# Crystals that contain boron: density and mean nearest-neighbour distance

We used GPAW 26.7.0 with r2SCAN+D3(BJ) to calculate the density and mean nearest-neighbour distance of 13 crystals that contain boron. The table shows the values.

\begin{tabular}{lrrr}
\hline
crystal & structure & density (g/cm³) & mean nearest-neighbour distance (Å) \\
\hline
AlBSbN & P-6m2 & 4.0 & 1.99 \\
Na3BSe2S & Cc & 2.9 & 2.30 \\
B2PN & Cm & 2.9 & 1.61 \\
AlB5P2N4 & Amm2 & 2.3 & 1.56 \\
AlB3N4 & Imm2 & 2.4 & 1.49 \\
B4PN3 & R-3m & 2.2 & 1.51 \\
Ga3BP4 & P-43m & 4.0 & 2.16 \\
InB3PN3 & Pmm2 & 3.7 & 1.58 \\
AlB3PN3 & Pmm2 & 2.4 & 1.54 \\
Al3B3As2N4 & P3m1 & 3.4 & 1.84 \\
AlB5PN5 & P3m1 & 2.5 & 1.61 \\
AlBN2 & Pmm2 & 2.4 & 1.54 \\
BN & wurtzite & 3.5 & 1.56 \\
\hline
\end{tabular}

In general, a higher density goes with a larger mean nearest-neighbour distance, with some exceptions. For InB3PN3 and Na3BSe2S the order is not as expected. InB3PN3 has a higher density (3.7 g/cm³ against 2.9 g/cm³) and a smaller mean nearest-neighbour distance (1.58 Å against 2.30 Å).